**Volume per atom and formation energy of crystals of space group Cmmm**

We calculated the volume per atom and formation energy of 11 crystals of space group Cmmm with WC, using SIESTA. The results are listed below. These results say nothing about whether each crystal can actually be made, and some are known only from calculations.

```
crystal    volume per atom (Å³)  formation energy (eV/atom)
Pd2Pt                      14.7                      -0.023
NiCu                       10.9                       0.061
ZrNb7N8                    10.8                      -1.470
HfNb5N6                    10.8                      -1.515
SrZr2SnO6                  13.7                      -3.098
ScTaO4                     11.8                      -3.394
Ti2VWO8                    10.5                      -2.835
YTaO4                      13.1                      -3.361
ZrTiS4                     20.9                      -1.492
Hf2VWO8                    11.7                      -2.973
Zr2VWO8                    11.9                      -2.917
```

The volume per atom ranges from 10.5 Å³ for Ti2VWO8 to 20.9 Å³ for ZrTiS4. The formation energy does not follow the volume per atom in any clear way here. In the series Ti2VWO8 10.5 Å³, Zr2VWO8 11.9 Å³, Hf2VWO8 11.7 Å³, one element moves down its group, but the volume per atom does not change in one direction throughout.